### Calculated bulk modulus, Poisson's ratio, Debye temperature and density for crystals that contain nickel

The table holds calculated bulk modulus, Poisson's ratio, Debye temperature and density. It covers 7 crystals that contain nickel. The calculations used SevenNet-l3i5 in SevenNet.

| crystal | structure | bulk modulus (GPa) | Poisson's ratio | elastic Debye temperature (K) | density (g/cm³) |
|---|---|---|---|---|---|
| Fe3NiSb4 | P2/m | 116.25 | 0.342 | 282.9 | 8.65 |
| Fe3Ni7PdPt | Pmmm | 210.43 | 0.329 | 412.6 | 10.24 |
| ZrNi4Pd | F-43m | 185.71 | 0.335 | 388.4 | 9.16 |
| TiAl9Ni2Pt3 | R3 | 122.24 | 0.361 | 310.4 | 6.96 |
| AlCoNi | half-Heusler | 140.62 | 0.403 | 313.2 | 5.99 |
| Co3NiO6 | R3 | 155.36 | 0.354 | 462.1 | 6.03 |
| MnCoNi6 | Amm2 | 178.29 | 0.291 | 467.8 | 8.87 |

The Debye temperature is highest for MnCoNi6, 467.8 K, and lowest for Fe3NiSb4, 282.9 K. The bulk modulus and the Debye temperature tend to rise together. A higher bulk modulus usually comes with a higher Debye temperature. An exception: Fe3Ni7PdPt has a higher bulk modulus than MnCoNi6 (210.43 GPa against 178.29 GPa). Its Debye temperature is lower all the same (412.6 K against 467.8 K). ZrNi4Pd and Co3NiO6 form a further exception. With 185.71 GPa, ZrNi4Pd has a higher bulk modulus than Co3NiO6 with 155.36 GPa. But the Debye temperature of ZrNi4Pd is lower: 388.4 K for ZrNi4Pd, 462.1 K for Co3NiO6. The mean Debye temperature is 414.4 K for the 3 crystals that contain cobalt, and 348.6 K for the rest.